## Crystals of space group Cm and their net spin moment per atom, mean nearest-neighbour distance and formation energy

Here are 7 crystals of space group Cm. The columns show net spin moment per atom, mean nearest-neighbour distance and formation energy. These are calculated values. The method is PBEsol, and the program is the unnamed code. The mean atomic mass is known from the formula alone. The calculations do not produce it.

\begin{tabular}{lrrrr}
\hline
crystal & net moment per atom (μB) & mean atomic mass (u) & mean nearest-neighbour distance (Å) & formation energy (eV/atom) \\
\hline
MgCoCu2O4 & 0.00 & 34.29 & 1.91 & -1.035 \\
Ti3CrAlN5 & 0.08 & 29.26 & 2.01 & -1.496 \\
Hf2TiVO8 & 0.08 & 48.65 & 1.89 & -3.069 \\
Ta4Co6CuRu & 0.18 & 103.50 & 2.46 & -0.181 \\
TaCo3Cu2 & 0.38 & 80.81 & 2.44 & 0.082 \\
Co3Rh2Ir & 0.94 & 95.81 & 2.53 & 0.050 \\
Fe3Co2Ni2 & 1.77 & 57.54 & 2.37 & 0.043 \\
\hline
\end{tabular}

The top value of the formation energy belongs to TaCo3Cu2: 0.082 eV/atom. The bottom value belongs to Hf2TiVO8: -3.069 eV/atom. Compare the mean nearest-neighbour distance with the formation energy. Crystals with a larger mean nearest-neighbour distance mostly have a higher formation energy too. This is a tendency, not a rule. An exception is Ti3CrAlN5 compared with MgCoCu2O4. Its mean nearest-neighbour distance is larger: 2.01 Å versus 1.91 Å. Its formation energy is lower: -1.496 eV/atom versus -1.035 eV/atom.